The values in this table come from PBEsol calculations in ABINIT 10.8.3 and cover the band gap, surface energy and work function of 7 films with (10-10) faces.

```
crystal        crystal structure    film  band gap (eV)  surface energy (J/m²)  work function (eV)
Al(10-10)                    hcp   9.8 Å           0.00                  0.962               4.171
LiAgF2(10-10)               R-3m   3.4 Å           0.00                  0.798               4.917
Ag(10-10)                    hcp  14.9 Å           0.00                  1.006               4.500
GaAgO2(10-10)               R-3m   4.3 Å           0.00                  1.886               5.569
Sc2Al(10-10)            P6_3/mmc   8.4 Å           0.00                  1.577               3.679
V2C(10-10)             CdI2 type   7.5 Å           0.00                  3.602               3.338
SiC(10-10)             NiAs type   9.9 Å           0.00                  3.332               6.050
```

Of all entries, V2C(10-10) reaches the highest surface energy (3.602 J/m²), while LiAgF2(10-10) shows the lowest (0.798 J/m²). The surface energy does not follow the work function in any clear way here.